**Computed lattice parameter a and band gap for a set of crystals with the rutile structure that contain fluorine**

For 10 crystals with the rutile structure that contain fluorine, the lattice parameter a and band gap were calculated with PBE. The program used was VASP. The table below shows the results.

| crystal | a (Å) | band gap (eV) |
|---|---|---|
| SrF2 | 5.57 | 6.251 |
| SnF2 | 5.55 | 2.693 |
| CaF2 | 5.24 | 6.733 |
| CdF2 | 5.21 | 2.882 |
| MnF2 | 4.93 | 2.263 |
| PdF2 | 4.92 | 0.000 |
| VF2 | 4.83 | 0.780 |
| ZnF2 | 4.80 | 3.457 |
| MgF2 | 4.68 | 6.852 |
| BeF2 | 4.34 | 8.704 |

SrF2 has the largest lattice parameter a, 5.57 Å. BeF2 has the smallest, 4.34 Å. The band gap does not follow the lattice parameter a in any clear way for these crystals. The series BeF2 4.34 Å, MgF2 4.68 Å, CaF2 5.24 Å, SrF2 5.57 Å differs in one element only, which moves down a group of the periodic table. Along the series the lattice parameter a increases at every step.

With PBE, calculated band gaps usually come out smaller than the measured values.